### Current results on change in volume per atom, maximum atomic spin moment and maximum gap near the Fermi level for niobium-doped crystals

I have now computed change in volume per atom, maximum atomic spin moment and maximum gap near the Fermi level for 8 niobium-doped crystals with r2SCAN+D3(BJ), running the unnamed code, and the results are collected in the following table.

```
crystal  crystal structure                      defect  change in volume (%)  max. spin moment of an atom (μB)  max. gap near the Fermi level (eV)
InSe              P6_3/mmc  Nb-doped, cell of 32 atoms                  -0.6                               1.3                                0.56
SiS2             CdI2 type  Nb-doped, cell of 27 atoms                   2.5                               0.5                                0.89
ZnTe           zinc blende  Nb-doped, cell of 32 atoms                   1.3                               2.0                                1.08
GeO2                rutile  Nb-doped, cell of 24 atoms                   3.8                               0.5                                2.06
Ge3N4                 P31c  Nb-doped, cell of 28 atoms                   2.8                               0.5                                2.24
LiTaO3                 R3c  Nb-doped, cell of 40 atoms                   1.5                               0.9                                2.82
Zr3TiO8              I-42m  Nb-doped, cell of 48 atoms                  -0.3                               0.4                                3.18
Zr3HfO8              P-4m2  Nb-doped, cell of 48 atoms                  -0.3                               0.5                                3.38
```

Of the crystals in the table, Nb-doped GeO2 has the largest change in volume per atom (3.8 %) and Nb-doped InSe the smallest change in volume per atom (-0.6 %). Knowing the change in volume per atom of a crystal here tells me little about its maximum atomic spin moment.